### Calculated minimum direct gap and elastic constant C12 of crystals that contain magnesium

This table holds calculated values of the minimum direct gap and elastic constant C12 for 16 crystals that contain magnesium, obtained with r2SCAN in VASP 6.6.1.

```
crystal                   minimum direct gap (eV)  C12 (GPa)
KMgF3 (cubic perovskite)                    8.659       44.2
MgF2 (rutile)                               8.106      100.7
Mg3ZnO4 (P4/mmm)                            4.396       67.0
MgS (P6_3mc)                                4.156       51.6
MgS (wurtzite)                              4.154       50.9
MgSe (rock salt)                            3.445       37.7
MgTiN2 (I-42d)                              3.094      115.8
Mg2TeSe (I-42d)                             3.006       37.6
MgCdO2 (P4/mmm)                             2.723       97.0
MgBe3Te4 (P-43m)                            2.522       38.8
Mg2Si (antifluorite)                        2.492       24.0
CaMg2As2 (P-3m1)                            2.333       35.8
MgSn3C4N8 (R-3m)                            2.167       42.5
CsMg4As2P (P4/mmm)                          1.738       15.0
MgBeCd2Te4 (P3m1)                           1.736       32.0
BaMgGe (half-Heusler)                       0.812       12.0
```

MgTiN2 has the highest elastic constant C12 in the table, 115.8 GPa, and BaMgGe has the lowest, 12.0 GPa. The table shows a general tendency for the elastic constant C12 to increase along with the minimum direct gap, although not in every case. Compared with MgTiN2, KMgF3 has a larger minimum direct gap, 8.659 eV against 3.094 eV, but an elastic constant C12 that is lower, 44.2 GPa against 115.8 GPa. MgS (wurtzite) and MgCdO2 form a further exception: MgS (wurtzite) has the larger minimum direct gap (4.154 eV against 2.723 eV), yet its elastic constant C12 of 50.9 GPa is lower than the 97.0 GPa of MgCdO2.